**Maximum atomic spin moment and defect formation energy of point defects in crystals that contain tellurium**

This table covers 14 point defects in crystals that contain tellurium. For each, it gives the maximum atomic spin moment and defect formation energy, calculated with rVV10 in VASP.

| crystal | crystal structure | defect | max. spin moment of an atom (μB) | defect formation energy (eV) |
|---|---|---|---|---|
| GeBi2Sb2Te7 | P3m1 | Bi vacancy (site 1 of 2), cell of 47 atoms | 0.08 | 2.12 |
| VSnTe4 | P2/m | C interstitial, cell of 25 atoms | 1.33 | 2.83 |
| VWTe2Se2 | P-6m2 | Se interstitial, cell of 25 atoms | 0.51 | 1.92 |
| VMoTe3S | P3m1 | Te vacancy (site 1 of 3), cell of 23 atoms | 0.22 | 1.12 |
| WMoTe2S2 | P-6m2 | W-on-Te antisite, cell of 24 atoms | 0.00 | 3.90 |
| MnBi2Te2Se2 | Cm | Te interstitial, cell of 29 atoms | 4.13 | 1.85 |
| Mo2Te3Se | P3m1 | Te vacancy (site 2 of 6), cell of 35 atoms | 0.61 | 1.79 |
| Mo2TeSeS2 | P3m1 | Mo-on-Te antisite, cell of 24 atoms | 1.42 | 3.47 |
| Cr2FeAuTe6 | R3 | Cr vacancy (7-fold site), cell of 29 atoms | 3.00 | 0.33 |
| Cr2SiGeTe6 | R3 | Te interstitial, cell of 31 atoms | 3.01 | 1.99 |
| W3MoTeSe7 | Cm | Mo-on-Se antisite (site 3 of 7), cell of 24 atoms | 1.51 | 4.68 |
| WMo3Te8 | P-6m2 | Te vacancy (site 4 of 4), cell of 35 atoms | 0.61 | 1.87 |
| MoTeS | P3m1 | S vacancy (site 3 of 4), cell of 35 atoms | 0.52 | 3.16 |
| WMo3Te7Se | P3m1 | Te vacancy (site 1 of 7), cell of 35 atoms | 0.61 | 1.85 |

No clear trend connects the defect formation energy with the maximum atomic spin moment in this set. With similar defect formation energies of 1.85 eV and 1.87 eV, the Te interstitial in MnBi2Te2Se2 and the Te vacancy in WMo3Te8 still differ in maximum atomic spin moment, at 4.13 μB and 0.61 μB. For maximum atomic spin moment, the Te interstitial in MnBi2Te2Se2 stands at the top with 4.13 μB. The W-on-Te antisite in WMoTe2S2 stands at the bottom with 0.00 μB. The defects are neutral, and their energies are given for exchange of atoms with the pure elements.